For 11 point defects in crystals that contain indium, the table gives the defect formation energy, outward shift of the neighbours and maximum gap near the Fermi level as obtained from PBEsol calculations carried out with the unnamed code.

```
crystal,crystal structure,defect,defect formation energy (eV),mean outward shift of neighbours (Å),max. gap near the Fermi level (eV)
Al3InAs3P,Pm,"In-on-Al antisite (next to 4 As), cell of 32 atoms",0.7,0.14,1.3
Y3Al2GaIn2N8,Cm,"Y-on-In antisite (site 2 of 2), cell of 32 atoms",-3.9,0.03,1.2
Zn2InCuSe4,I-42m,"Se vacancy, cell of 31 atoms",2.6,0.02,0.6
InAs,zinc blende,"As-on-In antisite, cell of 32 atoms",1.3,-0.03,0.3
AlGa2InO6,Cm,"O vacancy (next to 1 Al, 2 Ga and 1 In), cell of 29 atoms",3.7,-0.05,1.8
Sc3In2N5,Immm,"Sc-on-In antisite, cell of 30 atoms",-4.5,-0.05,1.1
ScAlIn3N5,R3m,"N vacancy (site 2 of 5), cell of 29 atoms",1.7,-0.12,0.8
RbInS2,I4/mcm,"S vacancy, cell of 31 atoms",2.4,-0.18,1.5
Al2GaInN4,P-42m,"Al-on-In antisite, cell of 32 atoms",-3.1,-0.19,2.0
In3AsP2,Imm2,"As vacancy, cell of 29 atoms",2.5,-0.29,0.5
In7Te10,R32,"Te vacancy (site 5 of 5), cell of 33 atoms",1.3,-0.51,0.6
```

The largest maximum gap near the Fermi level in the table belongs to the Al-on-In antisite in Al2GaInN4 (2.0 eV), the smallest to the As-on-In antisite in InAs (0.3 eV). If the crystals are sorted by defect formation energy, their maximum gap near the Fermi level shows no clear pattern.

The defects considered here are neutral, and their energies refer to atoms exchanged with the pure elements.